Calculated values of longitudinal speed of sound, volume per atom and Young's modulus for 14 crystals that contain zirconium are collected in the table. The calculations used SevenNet-0 in SevenNet 0.13.0. The mean atomic mass needs no calculation of the crystal, since the formula fixes it.

```
crystal     structure  mean atomic mass (u)  longitudinal speed of sound (km/s)  volume per atom (Å³)  Young's modulus (GPa)
Zr2HfTi3N6       P3m1                    49                                 7.4                 10.86                    290
ZrHfSiGeO8      I-4m2                    42                                 7.3                 11.60                    225
ZrHfC2O8        I-4m2                    35                                 6.9                  9.71                    199
Zr2HfN3         P-3m1                    67                                 6.6                 12.10                    261
ZrMnO3            R3c                    39                                 6.5                 12.70                    150
Zr2MoN3         P-3m1                    53                                 6.4                 11.53                    112
Ba3ZrHf2O9     P4/mmm                    67                                 6.2                 15.02                    236
Zr2SN            R-3m                    57                                 6.1                 15.35                    153
ZrHfSi4          P2/c                    64                                 5.5                 16.35                    133
Zr3Ga2Cu4       P-62m                    74                                 4.8                 16.20                     96
MgZrNi2Sb2        R3m                    79                                 4.6                 19.17                     86
Zr2TlC       P6_3/mmc                   100                                 4.2                 18.95                    104
Zr4Se3S5           Cm                    64                                 3.5                 24.96                     42
LuZrHf2          Pmm2                   156                                 3.0                 24.03                     30
```

The Young's modulus and the longitudinal speed of sound tend to rise together: a crystal whose Young's modulus is higher usually has a higher longitudinal speed of sound. Zr2HfN3 runs against this: its Young's modulus is higher than that of ZrHfSiGeO8 (261 GPa against 225 GPa), yet its longitudinal speed of sound, 6.6 km/s, is lower than the 7.3 km/s of ZrHfSiGeO8. Comparing Ba3ZrHf2O9 with ZrHfC2O8 gives a further exception: the Young's modulus is higher for Ba3ZrHf2O9 (236 GPa) than for ZrHfC2O8 (199 GPa), but the longitudinal speed of sound is lower for Ba3ZrHf2O9 (6.2 km/s) than for ZrHfC2O8 (6.9 km/s). The 7 crystals that contain hafnium have a mean Young's modulus of 196 GPa, the others one of 106 GPa.